Calculated values of mean nearest-neighbour distance, work function and surface energy are reported here for 6 films that contain titanium. All calculations used PBEsol as implemented in VASP.

| crystal | crystal structure | film | mean nearest-neighbour distance (Å) | work function (eV) | surface energy (J/m²) |
|---|---|---|---|---|---|
| Ti2CN(110) | P4/mmm | 6.4 Å | 2.0751 | 3.564 | 1.66 |
| TiAl4W(010) | Amm2 | 7.6 Å | 2.6701 | 4.398 | 1.91 |
| TiNi(010) | P2_1/m | 7.9 Å | 2.4284 | 4.326 | 2.39 |
| TiNiGe(100) | Pnma | 9.3 Å | 2.3567 | 2.972 | 2.53 |
| Ti2NO(11-20) | R-3m | 7.5 Å | 2.0243 | 3.160 | 2.59 |
| TiRu2(001) | I4_1/amd | 5.9 Å | 2.6170 | 4.806 | 2.64 |

TiAl4W(010) has the largest mean nearest-neighbour distance, at 2.6701 Å. Ti2NO(11-20) has the smallest, at 2.0243 Å. Crystals with a larger mean nearest-neighbour distance tend to have a larger work function as well. The tendency does not hold for TiAl4W(010) compared with TiRu2(001). With mean nearest-neighbour distance values of 2.6701 Å and 2.6170 Å, their work functions are 4.398 eV and 4.806 eV, so the work function of TiAl4W(010) is smaller.